**Calculated values: effective electron mass, density and effective hole mass of crystals that contain phosphorus**

The table below lists the effective electron mass, density and effective hole mass of 9 crystals that contain phosphorus, calculated with PBE in GPAW.

| crystal | structure | electron mass (mₑ) | density (g/cm³) | hole mass (mₑ) |
|---|---|---|---|---|
| ZnAl2P2I2 | P1 | 0.39 | 3.591 | 0.7 |
| Bi4PBrO4 | C2/m | 0.18 | 8.455 | 0.6 |
| YAl3P2N2 | Cm | 0.35 | 3.224 | 0.5 |
| YAl3PN3 | Cm | 0.34 | 3.517 | 0.4 |
| Al2GaPN2 | Cm | 0.32 | 3.639 | 0.4 |
| AlBP2 | Pm | 0.38 | 2.563 | 0.4 |
| B4Sb2AsP | P3m1 | 0.37 | 5.262 | 0.3 |
| Al4AsP3 | Amm2 | 0.31 | 2.655 | 0.3 |
| CdSiP2 | I-42d | 0.35 | 3.880 | 0.3 |

For the crystals listed, the effective electron mass varies without any clear dependence on the density. Separating the 6 crystals that contain aluminium from the rest gives mean density values of 3.198 g/cm³ and 5.866 g/cm³ respectively.